## Calculated minimum direct gap and density of crystals that contain phosphorus

For 16 crystals that contain phosphorus I ran LDA calculations in CP2K 2026.2. The table shows the resulting minimum direct gap and density. The mean atomic mass column comes straight from the chemical formula, not from the calculations.

| crystal | mean atomic mass (u) | minimum direct gap (eV) | density (g/cm³) |
|---|---|---|---|
| AlGa2InAs2P2 (Pm) | 61.63 | 0.862 | 4.612 |
| Ga4InP5 (Imm2) | 54.86 | 1.322 | 4.408 |
| ZrPCl (P3m1) | 52.55 | 1.807 | 3.969 |
| Al2InAsP2 (P3m1) | 50.94 | 1.088 | 3.787 |
| Al2Ga3InP6 (P3m1) | 46.98 | 1.144 | 3.781 |
| Al4As3P (Amm2) | 45.46 | 1.407 | 3.475 |
| Al3SbP2 (P3m1) | 44.11 | 0.829 | 3.245 |
| Ge3P2N2 (P2_1/m) | 43.98 | 0.825 | 4.530 |
| Al8As3P5 (Pm) | 37.22 | 1.647 | 2.965 |
| AlPS4 (P-42c) | 31.03 | 2.606 | 2.303 |
| Ga2B2PN3 (Pmm2) | 29.26 | 1.434 | 3.711 |
| AlP (zinc blende) | 28.98 | 3.233 | 2.406 |
| MgSiP2 (I-42d) | 28.58 | 1.288 | 2.327 |
| Al2BP3 (P3m1) | 26.28 | 1.352 | 2.559 |
| AlPO4 (P6_422) | 20.33 | 5.520 | 2.409 |
| B4PN3 (R-3m) | 14.53 | 2.656 | 2.227 |

As a rough trend, the entries with a higher density also have a higher mean atomic mass. I'd point to Al2BP3 and AlPS4 as one exception. The density is 2.559 g/cm³ for Al2BP3 and 2.303 g/cm³ for AlPS4, while the mean atomic mass is 26.28 u for Al2BP3 and 31.03 u for AlPS4, so the mean atomic mass of Al2BP3 is lower despite its higher density. The volume per atom explains it. For AlPS4 it is 22.4 Å³, compared with 17.1 Å³ for Al2BP3, and that more than makes up for the heavier atoms of AlPS4. The 4 crystals that contain indium have a mean density of 4.147 g/cm³, the others one of 3.010 g/cm³. Of all the entries, AlGa2InAs2P2 comes out with the highest density (4.612 g/cm³), while the lowest density belongs to B4PN3 (2.227 g/cm³).